Shear modulus and volume per atom across a set of crystals that contain sulfur

The table below lists the shear modulus and volume per atom of 12 crystals that contain sulfur. All values were calculated with WC in SIESTA 5.4.2.

| crystal | structure | shear modulus (GPa) | volume per atom (Å³) |
|---|---|---|---|
| TlCuS2 | P-4m2 | 20.3 | 22.30 |
| Al2S3 | R-3c | 56.8 | 17.40 |
| InAgS2 | I-42d | 14.3 | 24.19 |
| BaS2 | C2/c | 13.7 | 28.62 |
| ZnSnS2 | R-3m | 29.1 | 19.80 |
| CdS | rock salt | 38.4 | 19.64 |
| Pb2SeS | P4/mmm | 30.2 | 27.69 |
| Li8Se3S | Pm-3m | 26.5 | 17.38 |
| AlInS3 | R3c | 39.4 | 19.62 |
| Zn3CdSeS3 | P3m1 | 22.8 | 21.61 |
| Na3SI | Pm-3m | 12.4 | 29.50 |
| CdS | wurtzite | 16.7 | 24.48 |

Comparing any two crystals in the table, the one with the larger volume per atom will usually have the lower shear modulus. This is a general pattern rather than a rule without exceptions. CdS (rock salt) does not follow this pattern. Its volume per atom of 19.64 Å³ is larger than the 17.38 Å³ of Li8Se3S, yet its shear modulus, 38.4 GPa, is higher than that of Li8Se3S (26.5 GPa).